# Calculated band gap and net spin moment per atom for crystals that contain oxygen

The table below lists band gap and net spin moment per atom for 9 crystals that contain oxygen. All values were calculated with HSE06 in VASP. The structures were not relaxed with the method used here. That step was done with r2SCAN+rVV10.

```
crystal   structure  band gap (eV)  net moment per atom (μB)
NiH2O2        P-3m1           4.77                      0.40
NiH2O2         P3m1           4.50                      0.40
ScFeO3         P4mm           3.81                      0.00
LaFeO3         P4mm           3.63                      0.00
CrClO          Pmmn           3.21                      1.00
NiO       rock salt           3.00                      1.00
CoH2O2        P-3m1           0.00                      0.60
Ga2Fe2O5      P-3m1           0.00                      0.89
Cr2TeI2O       Pmm2           0.00                      1.03
```

Band gap and net spin moment per atom mostly move in opposite directions. Where the band gap is larger, the net spin moment per atom is usually smaller. Compare CrClO with CoH2O2. CrClO has the larger band gap of the two, 3.21 eV against 0.00 eV. Its net spin moment per atom is still larger, 1.00 μB against 0.60 μB. Split the table by whether the crystals contain iron. The 3 that do average 0.30 μB in net spin moment per atom, the others 0.74 μB.